**Formation energy, volume per atom and density of crystals of space group Pmm2**

For this table I ran SIESTA with LDA on 14 crystals of space group Pmm2 and took their formation energy, volume per atom and density from the output. The mean atomic mass I list is simply worked out from the formula of each crystal.

| crystal | formation energy (eV/atom) | volume per atom (Å³) | mean atomic mass (u) | density (g/cm³) |
|---|---|---|---|---|
| TaNb3As2N2 | -0.9089 | 13.7 | 79.69 | 9.67 |
| Mg2Zn2Te3S | -0.6577 | 27.6 | 74.28 | 4.47 |
| ZrTi2NiSi4 | -0.5411 | 14.2 | 44.75 | 5.23 |
| ZrVSiGe | -0.3794 | 15.7 | 60.72 | 6.44 |
| BaLi4MgSi2 | -0.2460 | 19.9 | 30.70 | 2.56 |
| Ir5Re3 | -0.1509 | 14.0 | 189.97 | 22.55 |
| Rh5Re3 | -0.1141 | 13.7 | 134.15 | 16.31 |
| InAg5 | -0.0095 | 17.0 | 109.03 | 10.64 |
| Pd5Re3 | -0.0050 | 14.1 | 136.34 | 16.06 |
| Co5Re3 | 0.0469 | 11.7 | 106.66 | 15.15 |
| NiRu | 0.0974 | 11.7 | 79.88 | 11.36 |
| In3Ag5Sb4 | 0.1014 | 22.3 | 114.24 | 8.52 |
| InCu5 | 0.1028 | 12.7 | 72.09 | 9.46 |
| Na2Cd2TeC | 0.2551 | 23.3 | 68.40 | 4.88 |

Where the density is higher, the volume per atom is mostly smaller. Compare Ir5Re3 with NiRu. The density of Ir5Re3 is 22.55 g/cm³, that of NiRu 11.36 g/cm³, but the volume per atom of Ir5Re3, 14.0 Å³, is larger than that of NiRu, 11.7 Å³. For Ir5Re3 the mean atomic mass is 189.97 u, against 79.88 u for NiRu. That is what makes Ir5Re3 denser, even with its larger volume per atom.

The volumes here are from LDA, which usually underestimates them slightly and so overestimates the densities. Whether all these crystals can be made is not something these calculations reveal, and some of them exist only on paper.